# Calculated electron affinity and minimum direct gap of films with (110) faces

Below are 13 films with (110) faces with their electron affinity and minimum direct gap. I computed every value in GPAW 26.7.0 at the HSE06@PBE level. The geometries were relaxed with PBEsol in a separate step before I ran these calculations.

```
crystal        crystal structure                    film  electron affinity (eV)  minimum direct gap (eV)
In2Ge2O7(110)               C2/m                   5.2 Å                     5.4                    3.540
GeSe2(110)                 I-42d                  10.2 Å                     4.4                    2.334
AlGaInP3(110)             C222_1                  15.9 Å                     4.2                    1.646
GaP(110)             zinc blende                  21.1 Å                     4.0                    2.380
ZnCdTe2(110)               I-42d                  11.1 Å                     3.4                    2.249
SiO2(110)                 rutile                  14.8 Å                     3.3                    5.913
MgSe(110)            zinc blende                  10.5 Å                     3.2                    3.670
ZnTe(110)            zinc blende                  15.0 Å                     3.1                    2.513
KNaSe(110)          half-Heusler                  12.9 Å                     2.0                    2.783
Y2Si2O7(110)                C2/m                  10.7 Å                     1.7                    5.938
LiCl(110)                      –  7 Å, Li at the surface                     1.4                    6.391
CsBr(110)              CsCl type                   6.0 Å                     1.1                    5.032
LiF(110)               rock salt                  21.3 Å                     0.9                    8.062
```

Of all the crystals here, In2Ge2O7(110) has the largest electron affinity (5.4 eV) and LiF(110) the smallest electron affinity (0.9 eV). As a rule, the minimum direct gap is smaller where the electron affinity is larger, though not in every case. Against this tendency, the minimum direct gap of In2Ge2O7(110) (3.540 eV) is larger than that of ZnCdTe2(110) (2.249 eV), although In2Ge2O7(110) has a larger electron affinity (5.4 eV against 3.4 eV).